This table lists the defect formation energy and gap between filled and empty levels of 8 point defects in crystals that contain aluminium. All values were calculated with PBEsol in GPAW.

| crystal | crystal structure | defect | defect formation energy (eV) | gap between filled and empty levels (eV) |
|---|---|---|---|---|
| MgZnAl4O8 | F-43m | O vacancy (next to 3 Al and 1 Zn), cell of 27 atoms | 5.768 | 2.595 |
| Al4BiAs3 | P3m1 | As vacancy (site 1 of 3), cell of 31 atoms | 3.399 | 0.000 |
| AlInHgTe4 | I-4 | Te-on-In antisite, cell of 35 atoms | 2.240 | 0.000 |
| Ti3Al | P6_3/mmc | Ti vacancy, cell of 23 atoms | 2.042 | 0.000 |
| Al2TeSe | – | Te-on-Se antisite, sheet, cell of 36 atoms | 0.596 | 1.503 |
| VAlC2 | R3m | H interstitial, cell of 29 atoms | 0.142 | 0.000 |
| AlGaSbAs | Pm | As-on-Sb antisite (site 3 of 4), cell of 32 atoms | -0.324 | 0.070 |
| Al2AsP | Cm | P-on-As antisite, −3.6% biaxial strain in the (11-20) plane, cell of 36 atoms | -0.433 | 0.695 |

The gap between filled and empty levels and the defect formation energy do not follow each other in any clear way in this set.